For 13 crystals that contain tantalum, the formation energy, density and mean nearest-neighbour distance were calculated with PBE using GPAW 26.7.0. The values are given below. The column with the mean atomic mass is derived from the formula, not from the calculated results. It cannot be concluded from such calculations that every one of these crystals can be synthesised. Some are known only as hypothetical structures.

| crystal | structure | formation energy (eV/atom) | mean atomic mass (u) | density (g/cm³) | mean nearest-neighbour distance (Å) |
|---|---|---|---|---|---|
| TiTaAl6 | P4/mmm | -0.362 | 49 | 5.1 | 2.72 |
| TaCo2Rh | P4/mmm | -0.336 | 100 | 12.8 | 2.63 |
| Ta2NbSi4Ge2 | C2 | -0.407 | 79 | 8.6 | 2.60 |
| Zr3Ta3In4 | Amm2 | 0.124 | 128 | 10.0 | 2.83 |
| TiTaNbCo9 | P4mm | -0.222 | 71 | 10.0 | 2.55 |
| TaNb3As2P2 | Cm | -0.839 | 84 | 8.3 | 2.56 |
| TaNbGa6 | Cmmm | -0.245 | 87 | 8.9 | 2.71 |
| TaPbSe2 | P-6m2 | -0.663 | 137 | 9.1 | 2.73 |
| ZrHf2TaSi8 | C222 | -0.515 | 71 | 7.4 | 2.61 |
| TiTaMo6 | P4/mmm | -0.114 | 101 | 10.4 | 2.75 |
| HfTaSi | Pnma | -0.693 | 129 | 12.1 | 2.65 |
| Sr2HfTaO6 | P4/mmm | -3.048 | 63 | 7.5 | 2.22 |
| TaW3Mo3 | Cm | -0.053 | 146 | 14.9 | 2.74 |

Mean nearest-neighbour distance and mean atomic mass follow each other loosely: the crystals with a larger mean nearest-neighbour distance are mostly those with a higher mean atomic mass. An exception is found for TiTaAl6 and TaNb3As2P2: TiTaAl6 has the larger mean nearest-neighbour distance of the two (2.72 Å against 2.56 Å), yet its mean atomic mass is lower (49 u against 84 u).